**Crystals of space group P2_1/c and their calculated mean nearest-neighbour distance and bulk modulus**

The following table reports calculated values of the mean nearest-neighbour distance and bulk modulus for 12 crystals of space group P2_1/c, obtained at the SevenNet-0 level in SevenNet 0.13.0. The column of mean atomic masses derives from the formulas and not from the calculations.

| crystal | mean nearest-neighbour distance (Å) | bulk modulus (GPa) | mean atomic mass (u) |
|---|---|---|---|
| NbRuO4 | 2.04 | 234.03 | 43.00 |
| Y2TiNiO6 | 2.04 | 153.32 | 38.04 |
| TaRuO4 | 2.01 | 242.53 | 57.67 |
| Ag2Te | 2.92 | 49.24 | 114.45 |
| HfMoO4 | 2.05 | 179.06 | 56.41 |
| MgGeN2 | 1.92 | 129.04 | 31.24 |
| Na2CuSi2O6 | 1.78 | 39.67 | 23.79 |
| La2ScInO6 | 2.19 | 140.76 | 53.36 |
| Sr2HfNbO6 | 2.17 | 151.37 | 54.26 |
| Na2CuGe2O6 | 1.87 | 36.15 | 31.89 |
| TiTaO4 | 2.01 | 197.46 | 48.80 |
| HfSe2 | 2.68 | 58.16 | 112.14 |

The bulk moduli do not follow the mean atomic masses in any recognisable way across these crystals. A mean bulk modulus of 152.71 GPa is found for the 9 crystals that contain oxygen, whereas the others reach an average of 78.81 GPa. The bulk modulus spans the range from 36.15 GPa for Na2CuGe2O6 to 242.53 GPa for TaRuO4.